For 9 crystals of space group P-31m that contain carbon, the density and lattice parameter a were calculated with PET-OMat-S, using UPET 0.3.1. The results are collected in the following table. The column with the mean atomic mass did not come from the calculations but from the formulas.

```
crystal,density (g/cm³),a (Å),mean atomic mass (u)
W2C,16.583,5.27,126.6
Ta6CN2,15.218,5.34,125.1
Ta2C,14.809,5.42,124.6
Mo2C,9.025,5.23,68.0
Nb6CN2,7.895,5.42,66.4
Nb6C5N,7.733,5.36,52.6
Nb2C,7.673,5.46,65.9
Zr3C2N,6.753,5.70,52.0
Zr4Al2CN,5.433,5.70,55.6
```

Where the density was higher, the mean atomic mass was mostly higher too. An exception was found in Nb6C5N and Nb2C. Although the density was higher for Nb6C5N (7.733 g/cm³) than for Nb2C (7.673 g/cm³), the mean atomic mass of Nb6C5N was lower: 52.6 u against 65.9 u. Of all the crystals listed, W2C had the highest density and Zr4Al2CN the lowest.